## Calculated effective electron mass and band gap for crystals of space group P4/mmm

The following table holds calculated values of the effective electron mass and band gap for 6 crystals of space group P4/mmm. The calculations were done with LDA in Quantum ESPRESSO. Before these calculations, the structures were relaxed with r2SCAN. No calculation was needed for the mean atomic mass, since it follows from the formula.

\begin{tabular}{lrrr}
\hline
crystal & electron mass (mₑ) & band gap (eV) & mean atomic mass (u) \\
\hline
Ba2TiSnO6 & 0.39 & 2.40 & 53.72 \\
Ba2ZrTiO6 & 0.59 & 2.20 & 50.97 \\
CsPbIBr2 & 0.17 & 1.34 & 125.36 \\
CsPbI2Br & 0.17 & 1.32 & 134.76 \\
NaAgCl2 & 0.29 & 1.03 & 50.44 \\
Ba2TiPbO6 & 0.29 & 0.71 & 62.57 \\
\hline
\end{tabular}

Although their mean atomic masses are nearly the same, 50.97 u for Ba2ZrTiO6 and 50.44 u for NaAgCl2, the two differ clearly in effective electron mass: 0.59 mₑ for Ba2ZrTiO6, 0.29 mₑ for NaAgCl2. The mean atomic mass and the effective electron mass broadly run in opposite directions: the crystals with a higher mean atomic mass mostly have a smaller effective electron mass.

An exception is seen with Ba2TiSnO6 and NaAgCl2: Ba2TiSnO6 has the higher mean atomic mass (53.72 u against 50.44 u), yet its effective electron mass (0.39 mₑ) is larger than that of NaAgCl2 (0.29 mₑ). Averaged over the 3 crystals that contain lead, the effective electron mass comes to 0.21 mₑ. The other crystals give a mean of 0.42 mₑ.

Measured band gaps are usually larger than those calculated with LDA. It should be kept in mind that these calculations do not establish whether every crystal listed can be made. Some are known only on paper.